The table lists the minimum direct gaps of 21 crystals that contain sulfur, calculated with LDA in GPAW. All crystal structures had first been relaxed with r2SCAN+D3(BJ). The formula alone fixes the mean atomic mass, so it is not a result of the calculations.

```
crystal           mean atomic mass (u)  minimum direct gap (eV)
BeS (P-3m1)                      20.54                      5.2
Al6Se5S (Cm)                     49.07                      1.3
ZrSnS4 (P-3m1)                   56.36                      1.5
TiSn3SeS7 (Cm)                   58.95                      0.3
SnS2 (I-42d)                     60.94                      1.6
Zr3Se2S4 (P-1)                   62.21                      1.1
WMoS4 (P-6m2)                    68.01                      1.5
WMoS4 (Pmmn)                     68.01                      1.5
Zr3Se4S2 (P-3m1)                 72.63                      0.7
Mo4Se5S3 (Cm)                    72.90                      1.4
InS (P6_3/mmc)                   73.44                      0.6
InS (R3m)                        73.44                      0.6
CuBiSCl2 (Cmcm)                  75.10                      0.6
SnSeS (P2_1/m)                   76.58                      0.9
In4SeS3 (P-3m1)                  79.30                      0.5
HfS2 (P2_1/m)                    80.87                      1.2
Sn2Se3S (Cm)                     84.40                      0.8
Sn4Se7S (Cm)                     88.31                      0.7
WSeS (R3m)                       98.29                      1.7
W2Se3S (Cm)                     106.11                      1.4
HgS (P3_221)                    116.33                      1.3
```

At 5.2 eV, the minimum direct gap of BeS is the largest. At 0.3 eV, that of TiSn3SeS7 is the smallest. In this table, minimum direct gap and mean atomic mass show no clear relation.